Maximum gap near the Fermi level and substitution energy across lead-doped crystals

Using VASP 6.6.1 with r2SCAN, we computed the maximum gap near the Fermi level and substitution energy of 8 lead-doped crystals. The table summarizes the results.

| crystal | crystal structure | defect | max. gap near the Fermi level (eV) | substitution energy (eV) |
|---|---|---|---|---|
| ZnS | P6_3mc | Pb-doped, cell of 32 atoms | 1.527 | 2.293 |
| AlSb | zinc blende | Pb-doped, cell of 54 atoms | 0.411 | 1.338 |
| Zn3Al2SnO8 | Cm | Pb-doped, cell of 28 atoms | 0.979 | 7.520 |
| NaSrIn3P4 | P-43m | Pb-doped, cell of 36 atoms | 0.548 | 2.831 |
| AlInAsP | Pm | Pb-doped, cell of 24 atoms | 0.351 | 1.702 |
| Cu2ZnSnS4 | I-4 | Pb-doped, cell of 32 atoms | 0.400 | 1.898 |
| Al2In3SbAs4 | Cm | Pb-doped, cell of 30 atoms | 0.229 | 1.410 |
| GaIn3P4 | P-43m | Pb-doped, cell of 32 atoms | 0.584 | 1.834 |

- On the whole, entries whose maximum gap near the Fermi level is larger also show a higher substitution energy.
- Pb-doped AlSb runs against this trend: its maximum gap near the Fermi level is larger than that of Pb-doped AlInAsP (0.411 eV against 0.351 eV), yet its substitution energy, at 1.338 eV, is lower than the 1.702 eV of Pb-doped AlInAsP.
- Of all entries, Pb-doped ZnS has the largest maximum gap near the Fermi level, at 1.527 eV, and Pb-doped Al2In3SbAs4 the smallest, at 0.229 eV.
- Mean maximum gap near the Fermi level: 0.969 eV for the 3 crystals that contain zinc, 0.425 eV for the others.

Each defect is neutral, with its energy given for atoms exchanged with the pure elements.